PET-OMat-S calculations in UPET give the surface energy and mean nearest-neighbour distance shown below for 17 films with (10-10) faces that contain carbon.

```json
[
  {"crystal": "Cs3NbAl2C3(10-10)", "crystal structure": "P-62m", "film": "5.4 Å", "surface energy (J/m²)": 0.38, "mean nearest-neighbour distance (Å)": 2.4043},
  {"crystal": "Cr2AlC(10-10)", "crystal structure": "P6_3/mmc", "film": "7.4 Å", "surface energy (J/m²)": 2.67, "mean nearest-neighbour distance (Å)": 2.1263},
  {"crystal": "TaSiC2(10-10)", "crystal structure": "P6_3mc", "film": "5.6 Å", "surface energy (J/m²)": 1.44, "mean nearest-neighbour distance (Å)": 1.8958},
  {"crystal": "ZrTa2C3(10-10)", "crystal structure": "P-3m1", "film": "11.0 Å", "surface energy (J/m²)": 3.34, "mean nearest-neighbour distance (Å)": 2.1353},
  {"crystal": "ZrHf2C3(10-10)", "crystal structure": "P-3m1", "film": "8.6 Å", "surface energy (J/m²)": 3.56, "mean nearest-neighbour distance (Å)": 2.1889},
  {"crystal": "TiVC2(10-10)", "crystal structure": "R-3m", "film": "5.2 Å", "surface energy (J/m²)": 3.44, "mean nearest-neighbour distance (Å)": 1.9392},
  {"crystal": "ZrHfC2(10-10)", "crystal structure": "R-3m", "film": "4.8 Å", "surface energy (J/m²)": 3.61, "mean nearest-neighbour distance (Å)": 2.1574},
  {"crystal": "HfTa2C3(10-10)", "crystal structure": "P-3m1", "film": "8.3 Å", "surface energy (J/m²)": 3.45, "mean nearest-neighbour distance (Å)": 2.0963},
  {"crystal": "RbC8(10-10)", "crystal structure": "P6/mmm", "film": "8.6 Å", "surface energy (J/m²)": 2.47, "mean nearest-neighbour distance (Å)": 1.6077},
  {"crystal": "VAlC2(10-10)", "crystal structure": "P6_3mc", "film": "8.6 Å", "surface energy (J/m²)": 1.66, "mean nearest-neighbour distance (Å)": 1.9448},
  {"crystal": "Hf2TiC3(10-10)", "crystal structure": "P-3m1", "film": "5.5 Å", "surface energy (J/m²)": 3.37, "mean nearest-neighbour distance (Å)": 2.0852},
  {"crystal": "Ti3CN2(10-10)", "crystal structure": "P-3m1", "film": "10.4 Å", "surface energy (J/m²)": 3.00, "mean nearest-neighbour distance (Å)": 2.0228},
  {"crystal": "V2C(10-10)", "crystal structure": "CdI2 type", "film": "12.4 Å", "surface energy (J/m²)": 3.16, "mean nearest-neighbour distance (Å)": 2.0042},
  {"crystal": "LiC6(10-10)", "crystal structure": "P6/mmm", "film": "3.7 Å", "surface energy (J/m²)": 3.63, "mean nearest-neighbour distance (Å)": 1.4593},
  {"crystal": "Ta2AlC(10-10)", "crystal structure": "P6_3/mmc", "film": "10.6 Å", "surface energy (J/m²)": 2.84, "mean nearest-neighbour distance (Å)": 2.3056},
  {"crystal": "SiC(10-10)", "crystal structure": "NiAs type", "film": "4.9 Å", "surface energy (J/m²)": 2.37, "mean nearest-neighbour distance (Å)": 1.9637},
  {"crystal": "TaC(10-10)", "crystal structure": "P6_3mc", "film": "14.7 Å", "surface energy (J/m²)": 1.81, "mean nearest-neighbour distance (Å)": 2.0635}
]
```

Cs3NbAl2C3(10-10) shows the largest mean nearest-neighbour distance here (2.4043 Å), while LiC6(10-10) shows the smallest (1.4593 Å). The surface energy and the mean nearest-neighbour distance show no clear relation in this table. ZrHfC2(10-10) and LiC6(10-10) have nearly the same surface energy (3.61 J/m², 3.63 J/m²) but clearly different mean nearest-neighbour distances (2.1574 Å, 1.4593 Å).